Data: effective electron mass and minimum direct gap of 16 crystals that contain scandium, each value calculated in CP2K with LDA. The crystal structures had been relaxed with r2SCAN beforehand.

```
crystal         structure  electron mass (mₑ)  minimum direct gap (eV)
Sc4AlInN6            C2/m               0.400                    1.558
YSc2InN4           I4/mmm               0.302                    0.588
Sc4InN5              Immm               0.296                    0.716
ScAl5N6              P3m1               0.970                    2.918
Sc5B2N7               R3m               2.146                    1.880
NaScF4                P-6               7.981                    5.972
YScInN3                Cm               0.352                    1.213
Sc3Al2N5             C2/m               0.308                    1.314
Sc2Al3InCd3O12         Cm               0.368                    1.864
Sc4InN5              R-3m               0.367                    1.283
Sc5BN6               P3m1               0.388                    2.054
Sc6AlGaN8              C2               0.331                    0.449
YSc4InN6               Cm               0.267                    0.468
Sc5GaN6             P-6m2               0.520                    1.493
Sc7AlN8              Fmm2               0.408                    1.272
YSc2InN4             Cmmm               0.278                    0.663
```

The largest effective electron mass belongs to NaScF4 (7.981 mₑ), the smallest effective electron mass to YSc4InN6 (0.267 mₑ). In most cases, a crystal whose effective electron mass is larger also has a larger minimum direct gap. An exception: Sc6AlGaN8, with a larger effective electron mass than Sc4InN5 (Immm) (0.331 mₑ against 0.296 mₑ), has a minimum direct gap of 0.449 eV, which is smaller than the 0.716 eV of Sc4InN5 (Immm).